A table of surface energy, ionisation energy, electron affinity and maximum atomic spin moment for films that contain vanadium

Listed below are 7 films that contain vanadium with their surface energy, ionisation energy, electron affinity and maximum atomic spin moment, each worked out in Quantum ESPRESSO 7.5 with PBEsol.

\begin{tabular}{lrrrrrr}
\hline
crystal & crystal structure & film & surface energy (J/m²) & ionisation energy (eV) & electron affinity (eV) & max. spin moment of an atom (μB) \\
\hline
VSnO4(100) & Cmmm & 6.5 Å & 0.8 & 6.5 & 6.1 & 0.7 \\
HfVO4(100) & Cmmm & 6.5 Å & 0.5 & 6.1 & 5.8 & 0.7 \\
NbVO4(110) & I4\_1md & 4.7 Å & 1.1 & 5.1 & 5.0 & 1.3 \\
VNiSi(110) & half-Heusler & 7.7 Å & 2.2 & 4.9 & 4.9 & 0.0 \\
VCrO4(110) & Cmcm & 13.8 Å & 1.4 & 4.9 & 4.7 & 2.1 \\
VTl2CS(11-20) & P-6m2 & 3.5 Å & 0.7 & 3.6 & 3.3 & 0.8 \\
Li2VAlO4(100) & Pmmn & 4.0 Å & 0.7 & 2.7 & 2.2 & 1.4 \\
\hline
\end{tabular}

Looking down the electron affinity column, the largest value belongs to VSnO4(100) (6.1 eV) and the smallest to Li2VAlO4(100) (2.2 eV). The ionisation energy and the electron affinity mostly go up together in this table: a higher ionisation energy usually comes with a larger electron affinity.